**Crystals of space group P3m1: formation energy and mean nearest-neighbour distance**

Using r2SCAN+D3(BJ) in VASP, we obtained the formation energy and mean nearest-neighbour distance of 8 crystals of space group P3m1. The table shows them. The column for mean atomic mass is derived from the formula rather than calculated.

| crystal | mean atomic mass (u) | formation energy (eV/atom) | mean nearest-neighbour distance (Å) |
|---|---|---|---|
| In2B2PN3 | 40.5 | 0.26 | 1.996 |
| GaIn3S4 | 67.8 | -0.74 | 2.476 |
| TiWSeS3 | 67.8 | -1.10 | 2.437 |
| Mo4TeSe4S3 | 77.0 | -0.78 | 2.494 |
| ScInSe3 | 79.3 | -1.14 | 2.586 |
| Hf4SeS7 | 84.8 | -1.85 | 2.545 |
| TaMoTe2S2 | 99.4 | -0.70 | 2.549 |
| Y2Bi2PCl | 110.4 | -0.86 | 2.922 |

Crystals with a larger mean nearest-neighbour distance tend to have a higher mean atomic mass. Compare ScInSe3 with Hf4SeS7. The mean nearest-neighbour distance of ScInSe3 is larger, at 2.586 Å against 2.545 Å. But its mean atomic mass is lower, at 79.3 u against 84.8 u. For mean nearest-neighbour distance, Y2Bi2PCl stands at the top with 2.922 Å. In2B2PN3 stands at the bottom with 1.996 Å.

The results do not establish that all these crystals can be prepared. A number of them are known only in theory.